14 crystals of space group R3m listed. Their elastic constant C11, Young's modulus, transverse speed of sound and elastic constant C13 were calculated with MACE-MPA-0, run in MACE 0.3.16.

```
crystal      C11 (GPa)  Young's modulus (GPa)  transverse speed of sound (km/s)  C13 (GPa)
ZrTi2NbN4       432.10                 329.30                             4.391        206
Co2NiRu         415.96                 302.41                             3.501        115
YScIn2N4        298.00                 233.64                             3.749         83
Zr2CoAuSn2      194.65                 144.05                             2.496         82
Al3Ga2AsP4      153.01                 107.88                             3.570         50
Al2AsP          152.05                 102.40                             3.591         56
TiVC            305.08                  94.95                             2.566        113
Al5AsP3N        131.54                  88.05                             3.441         66
AlGa4As5        123.09                  86.91                             2.653         37
Cr3PO7          155.70                  86.70                             2.865        124
Al4Sb2AsP       107.21                  74.51                             2.764         42
GaIn4Sb3As2      77.41                  51.07                             1.903         27
Mg2Zn2TeSe3      72.18                  48.43                             2.100         27
TlCdSbS          57.80                  32.85                             1.417         28
```

Trend: higher Young's modulus, higher elastic constant C11. It holds for most rows, not all. Not all pairs follow. For Zr2CoAuSn2, Young's modulus is 144.05 GPa and elastic constant C11 is 194.65 GPa. For TiVC, Young's modulus is 94.95 GPa and elastic constant C11 is 305.08 GPa. So the higher Young's modulus comes with the lower elastic constant C11 here. Split the table. The 3 crystals that contain nitrogen have a mean Young's modulus of 217.00 GPa. The remaining ones have 102.92 GPa.